The mean nearest-neighbour distance, elastic constant C33 and elastic constant C13 of 8 crystals that contain yttrium are tabulated below. I obtained them from calculations with PET-MAD-S 1.6, carried out in UPET.

| crystal | structure | mean nearest-neighbour distance (Å) | C33 (GPa) | C13 (GPa) |
|---|---|---|---|---|
| Y2MgSb2 | P4/mbm | 3.044 | 109 | 39.00 |
| Y2BiP3 | P-6m2 | 2.867 | 174 | 46.15 |
| YSc2As3 | P4/mmm | 2.760 | 189 | 33.77 |
| RbYCdN2 | P-4m2 | 2.489 | 58 | 11.04 |
| YAlIn2N4 | I-42m | 2.021 | 152 | 124.98 |
| YGa6InN8 | P-42m | 1.997 | 231 | 135.01 |
| Y2ScAlGa4N8 | P3m1 | 1.985 | 289 | 98.92 |
| YB2C2 | P4/mbm | 1.756 | 193 | 71.99 |

Y2MgSb2 has the largest mean nearest-neighbour distance in the table, at 3.044 Å, and YB2C2 the smallest mean nearest-neighbour distance, at 1.756 Å. In general, a larger mean nearest-neighbour distance goes with a lower elastic constant C33 in this set, with some exceptions.

An example against the trend: Y2BiP3 has a larger mean nearest-neighbour distance than RbYCdN2, 2.867 Å compared with 2.489 Å, and still a higher elastic constant C33, 174 GPa compared with 58 GPa. A close match in mean nearest-neighbour distance does not mean a close match in elastic constant C33. YAlIn2N4 (2.021 Å) and Y2ScAlGa4N8 (1.985 Å) show this, with elastic constants C33 of 152 GPa and 289 GPa.

These results say nothing about whether each crystal can be made. Some of the listed ones exist only on paper.